**Calculated substitution energy, change in volume per atom, gap between filled and empty levels and distance to the site's neighbours of sulfur-doped crystals**

For each of 9 sulfur-doped crystals, substitution energy, change in volume per atom, gap between filled and empty levels and distance to the site's neighbours are given. These were obtained with r2SCAN+D3(BJ), run in VASP 6.6.1.

```
crystal,crystal structure,defect,substitution energy (eV),change in volume (%),gap between filled and empty levels (eV),mean distance to neighbours (Å)
GaTe,P6_3/mmc,"S-doped, cell of 32 atoms",-0.479,-1.9,0.476,2.40
BiSb3Te3Se3,R3m,"S-doped, cell of 30 atoms",-0.143,-1.3,0.426,2.67
ZrHf3Se8,P2/m,"S-doped, cell of 24 atoms",-0.479,-0.6,0.764,2.54
SnSe2,CdI2 type,"S-doped, cell of 27 atoms",-0.173,-0.6,0.971,2.60
As2Te3,C2/m,"S-doped, cell of 30 atoms",0.853,0.0,0.000,2.62
BiSbTeSe2,Cm,"S-doped, cell of 30 atoms",0.013,-0.5,0.745,2.73
BiSeI,Pnma,"S-doped, cell of 24 atoms",1.909,-1.4,0.405,2.79
MoSe2,R3m,"S-doped, cell of 36 atoms",-0.442,-0.4,0.981,2.40
H6C6Br3N,P2_1/m,"S-doped, cell of 32 atoms",1.272,-0.8,0.975,1.70
```

A larger distance to the site's neighbours mostly goes with a smaller gap between filled and empty levels here. The trend is not followed by S-doped SnSe2 and S-doped GaTe. The distance to the site's neighbours of S-doped SnSe2 is larger (2.60 Å, against 2.40 Å for S-doped GaTe), while the gap between filled and empty levels of S-doped SnSe2, at 0.971 eV, is larger than the 0.476 eV of S-doped GaTe. A further exception is found for S-doped BiSbTeSe2 and S-doped As2Te3: S-doped BiSbTeSe2 has the larger distance to the site's neighbours (2.73 Å against 2.62 Å), yet its gap between filled and empty levels is larger than that of S-doped As2Te3 (0.745 eV against 0.000 eV). With almost equal distance to the site's neighbours, 2.60 Å for S-doped SnSe2 and 2.62 Å for S-doped As2Te3, the two still differ clearly in gap between filled and empty levels (0.971 eV and 0.000 eV). The 4 crystals that contain tellurium have a mean gap between filled and empty levels of 0.412 eV, the others a mean of 0.819 eV. Of all entries, S-doped MoSe2 has the largest gap between filled and empty levels (0.981 eV) and S-doped As2Te3 the smallest (0.000 eV). Defect energies are for neutral defects, with atoms exchanged with the pure elements.